Crystals that contain arsenic and their densities

For 10 crystals that contain arsenic we calculated the densities with PBEsol in VASP 6.6.1, and the table collects those values. The mean atomic mass isn't something we calculated. It follows directly from the formula.

```
crystal	structure	density (g/cm³)	mean atomic mass (u)
PdAs	Cmc2_1	8.88	91
Ga2InAsP2	P3m1	4.77	65
Y4As2Se3	P-6m2	5.13	82
Ga4In3Sb2As5	R3m	5.50	89
GaIn2As3	Cc	5.52	87
GaIn5Sb3As2P	Pm	5.51	99
TaNbBiAs	Cm	11.78	139
Nb4SbAsN2	Pc	8.12	75
Cd2SiSnAs4	Aem2	5.37	84
Al2GaIn2As3P2	Pm	4.47	64
```

- Among these crystals, TaNbBiAs has the highest density, 11.78 g/cm³, while Al2GaIn2As3P2 has the lowest, 4.47 g/cm³.
- If you sort by mean atomic mass, you'll see that the density mostly goes up along with it, so a higher mean atomic mass tends to come with a higher density.
- Not every crystal fits, though. Ga4In3Sb2As5 has a mean atomic mass of 89 u against 75 u for Nb4SbAsN2, but its density, at 5.50 g/cm³, is lower than the 8.12 g/cm³ of Nb4SbAsN2.
- So Ga4In3Sb2As5 has heavier atoms than Nb4SbAsN2 and is still less dense. Density is the mean atomic mass divided by the volume per atom, and the volume per atom of Ga4In3Sb2As5, 26.8 Å³, is well above the 15.2 Å³ of Nb4SbAsN2. That explains it.
- Take the 5 crystals that contain indium. Their mean density is 5.15 g/cm³. For the remaining crystals it's 7.86 g/cm³.